**Effective hole mass and mean nearest-neighbour distance across crystals of space group I-4m2**

Using the unnamed code with r2SCAN, we calculated the effective hole mass and mean nearest-neighbour distance of 8 crystals of space group I-4m2. The table summarises these values.

| crystal | hole mass (mₑ) | mean nearest-neighbour distance (Å) |
|---|---|---|
| Ga3In2N5 | 0.2 | 2.0019 |
| La3Si2N3O4 | 1.1 | 2.0983 |
| La3Ti2N3O4 | 0.6 | 2.1473 |
| Zn3Be2SeS4 | 0.4 | 2.2470 |
| Be4CdTe5 | 0.3 | 2.4983 |
| MgZn4Te5 | 0.3 | 2.6670 |
| Mg5Te4S | 0.5 | 2.7054 |
| Mg2Zn2CdTe5 | 0.4 | 2.7222 |

Among these crystals, La3Si2N3O4 has the largest effective hole mass, at 1.1 mₑ, and Ga3In2N5 the smallest effective hole mass, at 0.2 mₑ. The effective hole mass does not follow the mean nearest-neighbour distance in any clear way across this table. If we separate out the 3 crystals that contain nitrogen, their effective hole mass averages 0.6 mₑ. For the rest, the average is 0.4 mₑ.